**Calculated electron affinity and band gap of films that contain chlorine**

For 10 films that contain chlorine, the electron affinity and band gap were calculated in GPAW 26.7.0 with LDA, and the table collects the results. Before these calculations, the crystal structures were relaxed with PBE.

```
crystal         crystal structure    film  electron affinity (eV)  band gap (eV)
Rb5H4Cl(001)               I4/mmm  12.4 Å                     1.3            2.5
BaClF(100)                 P4/nmm   8.9 Å                     1.5            5.1
KNaCl2(11-20)                R-3m   8.5 Å                     2.1            4.2
BaCl2(111)               fluorite   8.5 Å                     2.2            5.0
RbLaCl4(11-20)               R-3m  10.2 Å                     3.2            3.8
CuCl(11-20)              wurtzite   5.7 Å                     3.8            2.1
BiSeCl(010)                  Pnma   6.2 Å                     4.6            1.4
Cd2AsCl(11-20)               P3m1   9.0 Å                     4.8            0.6
Rb2TiCl6(111)               Fm-3m  17.7 Å                     4.8            2.1
InAuAsCl(100)              Pmn2_1   8.1 Å                     5.2            0.5
```

The smallest band gap in the table belonged to InAuAsCl(100) (0.5 eV), the largest to BaClF(100) (5.1 eV). A larger band gap tended to go with a smaller electron affinity. BaCl2(111) and Rb5H4Cl(001) went against this. BaCl2(111) had the larger band gap, 5.0 eV against 2.5 eV, but its electron affinity, 2.2 eV, was larger than the 1.3 eV of Rb5H4Cl(001).